## Tabulated Debye temperature and lattice parameter a of crystals of space group Pm-3m that contain oxygen

For 14 crystals of space group Pm-3m that contain oxygen, the Debye temperature and lattice parameter a were calculated with PBEsol in the unnamed plane-wave code. The results are given in the following table.

```
crystal  elastic Debye temperature (K)  a (Å)
Ba3ZnO                          174.22   5.37
Ba3MgO                          174.95   5.50
La3ZrO                          245.89   5.00
La3ScO                          261.28   5.04
SrPb3O4                         279.08   5.16
Hf4O                            317.08   4.45
Ca3ZnO                          394.99   4.76
Sr3NiO4                         430.14   4.95
Sc3InO                          472.04   4.39
Sc3GaO                          529.32   4.30
Sc3ZnO                          558.12   4.31
MgSc3O                          566.63   4.44
Sc3AlO                          577.23   4.34
Ca3VO4                          674.86   4.63
```

The lattice parameter a ranges from 4.30 Å for Sc3GaO to 5.50 Å for Ba3MgO. In general, crystals with a higher Debye temperature have a smaller lattice parameter a, although the relation is not strict. The tendency is not followed by Ca3VO4 and Sc3GaO. Here Ca3VO4 has the higher Debye temperature, 674.86 K compared with 529.32 K, while its lattice parameter a of 4.63 Å is larger than the value of 4.30 Å for Sc3GaO.